Calculations with r2SCAN in VASP give the band gap, surface energy and mean nearest-neighbour distance of the 12 films with (010) faces that contain nitrogen collected in the table.

```
crystal         crystal structure    film  band gap (eV)  surface energy (J/m²)  mean nearest-neighbour distance (Å)
CN(010)                      Pnnm   7.9 Å           0.00                    2.2                               1.4071
CaCd2C3N6(010)               C2/m   5.3 Å           2.71                    0.6                               1.4814
NaNO2(010)                   Imm2  13.5 Å           2.27                    0.4                               1.5407
Si2N2O(010)                Cmc2_1   5.5 Å           3.16                    2.3                               1.6266
KCSN(010)                    Pbcm   6.6 Å           4.89                    0.2                               1.6882
Si2GeN4(010)               P2_1/m   4.4 Å           0.93                    2.9                               1.6913
BaN2(010)                    C2/c   4.4 Å           0.00                    0.7                               1.7188
Si2SnN4(010)               P2_1/m   7.6 Å           0.31                    2.1                               1.7345
ScAlN2(010)                    Cm  10.1 Å           2.89                    1.8                               1.9007
ScInN2(010)                Pmc2_1   6.1 Å           1.52                    1.4                               2.0534
Sc5GaN6(010)                 C2/m   4.7 Å           0.00                    3.2                               2.1599
YScInN3(010)                 Imm2   9.4 Å           1.66                    1.1                               2.2768
```

Knowing the surface energy of a crystal in this table tells us little about its mean nearest-neighbour distance. No crystal in the table exceeds YScInN3(010) in mean nearest-neighbour distance, which reaches 2.2768 Å there, and none falls below CN(010), at 1.4071 Å.